### Mean nearest-neighbour distance and formation energy across crystals of space group P4/mmm

Below are the mean nearest-neighbour distance and formation energy of 8 crystals of space group P4/mmm, all computed with r2SCAN using VASP 6.6.1.

```
crystal,mean nearest-neighbour distance (Å),formation energy (eV/atom)
La2AlRuO6,2.0558,-2.9897
Ca2ScTaO6,2.1073,-3.3579
BaMgSn2O6,2.1910,-2.0902
CaF2,2.3796,-4.0122
Sc5GaAs6,2.7179,-1.3029
Nb6PtRh,2.7417,-0.1870
PtRhW6,2.7946,0.1066
CsGeIBr2,3.0515,-1.2308
```

PtRhW6 has the highest formation energy in the table, 0.1066 eV/atom, and CaF2 the lowest formation energy, -4.0122 eV/atom. A larger mean nearest-neighbour distance tends to go with a higher formation energy. CaF2 goes against this: its mean nearest-neighbour distance is larger than that of La2AlRuO6 (2.3796 Å against 2.0558 Å), yet its formation energy is lower (-4.0122 eV/atom against -2.9897 eV/atom). The formation energy averages -2.8126 eV/atom among the 3 crystals that contain oxygen and -1.3253 eV/atom among the rest.